Below are the minimum direct gap and mean nearest-neighbour distance of 7 films with (110) faces. None of these numbers are measured. They come from PBEsol calculations done in Quantum ESPRESSO.

| crystal | crystal structure | film | minimum direct gap (eV) | mean nearest-neighbour distance (Å) |
|---|---|---|---|---|
| In2PN(110) | – | 8 Å, N at the surface | 0.3 | 2.2535 |
| Hg2SeS(110) | – | 9 Å, S at the surface | 0.5 | 2.5219 |
| HgCdTe2(110) | Pmc2_1 | 8.0 Å | 1.0 | 2.7554 |
| ZnTe(110) | zinc blende | 4.3 Å | 2.3 | 2.5598 |
| BN(110) | – | 8 Å, B at the surface | 3.0 | 1.5110 |
| SiO2(110) | I-42d | 5.3 Å | 4.2 | 1.6291 |
| KF(110) | rock salt | 5.6 Å | 4.5 | 2.5867 |

I could not see any consistent connection between the minimum direct gaps and the mean nearest-neighbour distances in this set. Of all the entries, HgCdTe2(110) comes out with the largest mean nearest-neighbour distance (2.7554 Å) and BN(110) with the smallest (1.5110 Å).